**Elemental crystals: calculated Poisson's ratio, density of states near the Fermi level, transverse speed of sound and volume per atom**

Table 1 gives calculated values of Poisson's ratio, density of states near the Fermi level, transverse speed of sound and volume per atom for 7 elemental crystals. The calculations used PBE+D3(BJ) and were run in VASP.

```
crystal,Poisson's ratio,DOS within 0.2 eV of the Fermi level (states/eV per atom),transverse speed of sound (km/s),volume per atom (Å³)
Al (fcc),0.321,0.4,3.5,15.78
Cu (fcc),0.333,0.3,2.6,11.36
As (Pm-3m),0.290,0.4,2.6,19.52
S (Pm-3m),0.403,0.5,2.4,16.47
Sn (diamond),0.277,0.1,1.9,35.50
Sb (bcc),0.321,0.6,1.9,25.83
In (I4/mmm),0.448,0.5,0.8,26.08
```

In most cases, a higher transverse speed of sound goes with a smaller volume per atom. One exception concerns Al and Cu. Of the two, Al has the higher transverse speed of sound, at 3.5 km/s compared with 2.6 km/s. Its volume per atom of 15.78 Å³ is nevertheless larger than the 11.36 Å³ found for Cu.